The table below lists the outward shift of the neighbours and maximum shift of a host atom of 8 antimony vacancies, all calculated with r2SCAN in VASP.

\begin{tabular}{lrrrr}
\hline
crystal & crystal structure & defect & mean outward shift of neighbours (Å) & max. shift of a host atom (Å) \\
\hline
SnBiSbS4 & – & Sb vacancy, sheet, cell of 27 atoms & 0.244 & 0.419 \\
IrSb3 & Im-3 & Sb vacancy, cell of 31 atoms & 0.051 & 0.422 \\
AlGaIn4Sb6 & Pm & Sb vacancy (next to 1 Al, 1 Ga and 2 In), cell of 23 atoms & -0.092 & 0.655 \\
AlGaIn2Sb4 & P-4m2 & Sb vacancy (next to 2 Ga and 2 In), cell of 31 atoms & -0.144 & 0.693 \\
GeSb2Te4 & R-3m & Sb vacancy, cell of 27 atoms & -0.152 & 0.276 \\
Al7Sb2As2P3 & R3m & Sb vacancy (site 1 of 2), cell of 55 atoms & -0.226 & 0.445 \\
Ga5InSb4As2 & P3m1 & Sb vacancy (site 4 of 4), cell of 35 atoms & -0.324 & 0.516 \\
InSb & zinc blende & Sb vacancy, cell of 31 atoms & -0.350 & 0.350 \\
\hline
\end{tabular}

At one end of the range is the Sb vacancy in SnBiSbS4, whose outward shift of the neighbours is largest in the table at 0.244 Å, and at the other end is the Sb vacancy in InSb, whose outward shift of the neighbours is smallest, at -0.350 Å. If you compare the maximum shift of a host atom with the outward shift of the neighbours crystal by crystal, no clear trend appears. The mean outward shift of the neighbours is -0.227 Å for the 4 crystals that contain indium and -0.021 Å for all other crystals in the table.